For 6 crystals that contain selenium, the Fermi velocities were calculated with LDA (VWN), using FLEUR. The results are collected in the table that follows. The crystal structures used here had previously been relaxed with r2SCAN. The mean atomic mass is included for reference. It depends only on the formula and not on any calculation.

| crystal | structure | mean Fermi velocity (×10⁵ m/s) | mean atomic mass (u) |
|---|---|---|---|
| HgSnTeSe | Pmm2 | 6.620 | 131 |
| HgCdSe2 | P4/mmm | 5.896 | 118 |
| HgPbSe2 | R-3m | 4.937 | 141 |
| ZnSe | rock salt | 4.879 | 72 |
| Cd2SeS | R-3m | 3.620 | 84 |
| Ti2SeS | Imm2 | 2.369 | 52 |

A higher Fermi velocity usually goes along with a higher mean atomic mass, although the pattern is not strict. The trend fails for HgSnTeSe against HgPbSe2: HgSnTeSe leads in Fermi velocity (6.620 ×10⁵ m/s against 4.937 ×10⁵ m/s), but its mean atomic mass is lower (131 u against 141 u).